Crystals of space group P3m1 that contain lead: calculated band gap and formation energy

Gathered in the table are 8 crystals of space group P3m1 that contain lead, together with their band gap and formation energy as calculated with GPAW 26.7.0 using PBEsol. The mean atomic mass requires no calculation, since it is fixed by the formula of each crystal.

| crystal | band gap (eV) | mean atomic mass (u) | formation energy (eV/atom) |
|---|---|---|---|
| Ge7Pb | 0.0 | 89 | 0.113 |
| Si2GeSn2Pb | 0.0 | 96 | 0.197 |
| MgPbSe2 | 0.9 | 97 | -0.712 |
| Mg2Zn3PbTe6 | 1.0 | 101 | -0.458 |
| Cd4Pb2Te3Se3 | 0.4 | 124 | -0.346 |
| Pb6TeS5 | 0.6 | 128 | -0.381 |
| Ge5SnPb6 | 0.0 | 144 | 0.192 |
| GeSnPb2 | 0.0 | 151 | 0.288 |

In most of these crystals a larger band gap is matched by a lower formation energy, although this holds as a tendency rather than a rule. One pair that goes against it is Mg2Zn3PbTe6 and MgPbSe2. Although Mg2Zn3PbTe6 has the larger band gap, 1.0 eV compared with 0.9 eV, its formation energy of -0.458 eV/atom is higher than the -0.712 eV/atom of MgPbSe2. Those 4 crystals in the table that contain germanium show a mean band gap of 0.0 eV, the rest one of 0.7 eV. Band gaps obtained with PBEsol generally fall below the measured values.